### Crystals that contain oxygen, calculated minimum direct gaps

The table lists the minimum direct gaps of 9 crystals that contain oxygen, calculated with MGGAC in VASP 6.6.1. Geometries come from a prior relaxation with r2SCAN. Mean atomic masses follow from the formulas, not from the calculations.

| crystal | structure | minimum direct gap (eV) | mean atomic mass (u) |
|---|---|---|---|
| CaHfO3 | P6_3/mmc | 4.590 | 53.3 |
| LiNbO3 | R3c | 4.221 | 29.6 |
| KNbO3 | R3m | 3.822 | 36.0 |
| KTaO3 | cubic perovskite | 3.397 | 53.6 |
| BaTiO3 | Amm2 | 3.325 | 46.6 |
| TiO2 | I4_1/amd | 3.160 | 26.6 |
| Ge3Se4O2 | P1 | 2.408 | 62.9 |
| V2MoO8 | Cmm2 | 1.825 | 29.6 |
| BaCu2O2 | I4_1/amd | 1.531 | 59.3 |

CaHfO3 has the largest minimum direct gap in the table (4.590 eV), BaCu2O2 the smallest minimum direct gap (1.531 eV). No clear link between minimum direct gap and mean atomic mass appears here.